Shear modulus, formation energy and elastic constant C44 for a set of crystals of space group P4/mmm

The following table gives shear modulus, formation energy and elastic constant C44 for each of 8 crystals of space group P4/mmm, as calculated at the PET-OMat-S level in UPET 0.3.1.

```
crystal,shear modulus (GPa),formation energy (eV/atom),C44 (GPa)
CoPdRu2,110.07,0.2233,151.3
Ga3InN4,109.27,0.0933,137.2
Al3AuRu2,86.53,-0.6361,76.1
VNi2RuSi8,64.65,-0.2415,93.2
Ga2PtRu,60.07,-0.4517,54.3
Mn6Co2CN,57.98,-0.0764,44.4
ZnAl3Co12,47.67,-0.1147,90.4
HgPt,33.32,0.0577,36.9
```

When the crystals are compared pairwise, the one with the higher elastic constant C44 mostly has the higher shear modulus too. An exception is found in ZnAl3Co12 and Ga2PtRu. The elastic constant C44 is 90.4 GPa for ZnAl3Co12 and 54.3 GPa for Ga2PtRu, so ZnAl3Co12 has the higher elastic constant C44, while its shear modulus, 47.67 GPa, is lower than that of Ga2PtRu, 60.07 GPa. At the upper end of the elastic constant C44 column stands CoPdRu2 with 151.3 GPa. At the lower end stands HgPt with 36.9 GPa.